Here we compare band gap and electron affinity for 10 films that contain tellurium. The values come from calculations with LDA, run in VASP.

| crystal | crystal structure | film | band gap (eV) | electron affinity (eV) |
|---|---|---|---|---|
| HgCdTe2(11-20) | P3m1 | 4.5 Å | 1.885 | 3.621 |
| Hg2TeS(11-20) | R3m | 6.5 Å | 0.717 | 4.607 |
| ZnCdTeSe(11-20) | R3m | 10.5 Å | 1.189 | 4.238 |
| InTlTe2(101) | I4/mcm | 8.1 Å | 0.701 | 4.201 |
| Ag2HgSiTe4(100) | I-42m | 6.2 Å | 0.861 | 4.348 |
| GaAuTe2(11-20) | P3m1 | 8.8 Å | 0.750 | 4.477 |
| Cd2TeSe(11-20) | P3m1 | 8.8 Å | 1.479 | 4.256 |
| Bi3SbTe4S2(010) | Cm | 8.5 Å | 0.370 | 4.446 |
| MgTe(10-10) | wurtzite | 15.8 Å | 2.403 | 3.604 |
| CdTe(110) | zinc blende | 6.8 Å | 1.456 | 3.938 |

Band gap and electron affinity tend to move in opposite directions. Where the band gap is larger, the electron affinity is mostly smaller. Ag2HgSiTe4(100) goes against this. Its band gap is larger than that of InTlTe2(101), 0.861 eV against 0.701 eV. Yet its electron affinity is larger: 4.348 eV against 4.201 eV. The largest electron affinity belongs to Hg2TeS(11-20) (4.607 eV). The smallest electron affinity belongs to MgTe(10-10) (3.604 eV).